Films with (0001) faces and their density of states near the Fermi level and net spin moment per atom

We tabulate the density of states near the Fermi level and net spin moment per atom for 6 films with (0001) faces. Every entry was calculated. The method is LDA, and the program is VASP.

```
crystal,crystal structure,film,DOS within 0.2 eV of the Fermi level (states/eV per atom),net moment per atom (μB)
NiCu(0001),–,"8 Å, Cu at the surface",1.2,0.156
Mn3Ga(0001),P6_3/mmc,8.1 Å,1.3,0.210
Fe3Ge(0001),P6_3/mmc,8.1 Å,1.2,1.229
Ni(0001),hcp,16.1 Å,2.0,0.598
FeNi(0001),–,"8 Å, Fe at the surface",1.2,1.384
NiPd(0001),–,"8 Å, Pd at the surface",1.4,0.416
```

In this table, the density of states near the Fermi level and the net spin moment per atom show no clear relation.